This table brings together 20 point defects in crystals that contain aluminium and their density of states near the Fermi level and outward shift of the neighbours. The numbers come from PBEsol calculations run in VASP.

| crystal | crystal structure | defect | DOS within 0.4 eV of the Fermi level (states/eV per atom) | mean outward shift of neighbours (Å) |
|---|---|---|---|---|
| AlPtMo6 | Pm-3 | Mo-on-Pt antisite, cell of 32 atoms | 0.68 | 0.0 |
| AlGaAu | I-4m2 | Al-on-Ga antisite, +4.5% biaxial strain in the (001) plane, cell of 24 atoms | 0.30 | 0.0 |
| AlSb | – | Al vacancy, sheet, cell of 35 atoms | 0.51 | −0.2 |
| ScAl2P3 | P-6m2 | Al vacancy, cell of 23 atoms | 0.49 | 0.0 |
| AlCu2Ag2 | I4mm | Al-on-Cu antisite (13-fold site), cell of 25 atoms | 0.26 | 0.0 |
| ZrAl2 | P6_3/mmc | Al vacancy (site 2 of 2), cell of 35 atoms | 0.51 | −0.2 |
| TiAl6W | C2/m | Al vacancy (next to 8 Al, 3 Ti and 1 W), cell of 23 atoms | 0.40 | 0.0 |
| AlGa | C2/m | Al vacancy, cell of 35 atoms | 0.40 | −0.1 |
| AlFeCo2 | Heusler | Co-on-Al antisite, cell of 32 atoms | 0.54 | 0.0 |
| Al4Co2PtRu | Cmmm | Co-on-Pt antisite, −1.5% biaxial strain in the (001) plane, cell of 32 atoms | 0.38 | 0.0 |
| Hf2Al3Cu | Cm | Hf vacancy (site 2 of 2), cell of 35 atoms | 0.41 | −0.1 |
| Al2RhIr | P4/mmm | Ir vacancy, cell of 31 atoms | 0.25 | −0.1 |
| AlTc2 | I4/mmm | Tc vacancy, cell of 26 atoms | 0.57 | 0.0 |
| NbAl6W | Cmmm | Al vacancy (site 3 of 3), cell of 31 atoms | 0.17 | 0.0 |
| TiNbAlC | P-6m2 | Al-on-C antisite, +0.5% biaxial strain in the (0001) plane, cell of 32 atoms | 0.38 | 0.2 |
| Al4CoNiRu2 | R-3m | Co-on-Ni antisite, cell of 32 atoms | 0.30 | 0.0 |
| Al2Cu | antifluorite | Al vacancy, cell of 23 atoms | 0.33 | 0.0 |
| AlB3Sb2P2 | Cmm2 | P vacancy, cell of 31 atoms | 0.15 | −0.5 |
| Al6CuRu5 | Cmmm | Al vacancy (next to 6 Al and 8 Ru), cell of 23 atoms | 0.67 | 0.0 |
| Al6Ag | C2/m | Al vacancy (next to 1 Ag and 11 Al), cell of 27 atoms | 0.42 | 0.0 |

The density of states near the Fermi level does not follow the outward shift of the neighbours in any obvious way across this set of crystals.